For 7 crystals of space group R-3 that contain oxygen, the density, band gap and mean nearest-neighbour distance were calculated with r2SCAN. The calculations were run in VASP 6.6.1, and the results are collected in the table below. Mean atomic masses are taken from the formula of each crystal.

| crystal | density (g/cm³) | mean atomic mass (u) | band gap (eV) | mean nearest-neighbour distance (Å) |
|---|---|---|---|---|
| CdCoC2O6 | 4.67 | 29.1 | 1.6 | 1.4732 |
| AlIn3O6 | 6.63 | 46.7 | 2.4 | 2.0309 |
| Li8PtO6 | 4.56 | 23.1 | 2.6 | 1.9179 |
| HfTeH2O6 | 7.45 | 40.4 | 3.6 | 1.5590 |
| CaCdC2O6 | 3.79 | 27.3 | 4.2 | 1.4993 |
| Ba2SrTeO6 | 6.11 | 58.6 | 4.2 | 2.1471 |
| Ba2LaSbO6 | 6.50 | 63.1 | 4.8 | 2.1920 |

The mean nearest-neighbour distance ranges from 1.4732 Å for CdCoC2O6 to 2.1920 Å for Ba2LaSbO6. Where the mean nearest-neighbour distance is larger, the mean atomic mass is mostly higher too. Li8PtO6 and CdCoC2O6 run against this tendency. Li8PtO6 has the larger mean nearest-neighbour distance (1.9179 Å against 1.4732 Å), yet its mean atomic mass is lower (23.1 u against 29.1 u).